Band gap and effective electron mass calculated for crystals that contain oxygen

For 8 crystals that contain oxygen we have calculated the band gap and effective electron mass with revPBE+D3(BJ), using GPAW 26.7.0, and the results are collected in the following table. The geometry of each crystal comes from an earlier relaxation with PBEsol, which is a different method from the one used here. The mean atomic mass in the table is not a result of the calculations. It follows directly from the formula.

| crystal | structure | mean atomic mass (u) | band gap (eV) | electron mass (mₑ) |
|---|---|---|---|---|
| GaInCu2O4 | P-3m1 | 47.0 | 0.49 | 0.458 |
| Mg2Zn3O5 | Imm2 | 32.5 | 1.51 | 0.296 |
| AlIn3O6 | R3 | 46.7 | 1.90 | 0.217 |
| AlInO3 | R3c | 38.0 | 2.58 | 0.294 |
| NaGaSiGeO6 | C2 | 28.9 | 3.72 | 0.389 |
| Si3GeO8 | C2/m | 23.7 | 3.73 | 0.436 |
| ZnSiO3 | Pnma | 28.3 | 3.74 | 0.304 |
| Al3InO6 | R3 | 29.2 | 3.82 | 0.366 |

Of all the crystals in the table, Al3InO6 has the largest band gap, 3.82 eV, and GaInCu2O4 the smallest, 0.49 eV. A higher mean atomic mass mostly goes together with a smaller band gap in this table, although some crystals depart from this. The tendency does not hold for Al3InO6 and Si3GeO8. Here the crystal with the higher mean atomic mass, Al3InO6 (29.2 u against 23.7 u), has the larger band gap: 3.82 eV against 3.73 eV. Averaged over the 3 crystals that contain silicon, the band gap comes to 3.73 eV, compared with 2.06 eV for the rest. GaInCu2O4 and AlIn3O6 have nearly the same mean atomic mass, 47.0 u and 46.7 u, but clearly different band gap: 0.49 eV for GaInCu2O4 and 1.90 eV for AlIn3O6. The band gaps here come from revPBE+D3(BJ), which usually gives values smaller than measured ones.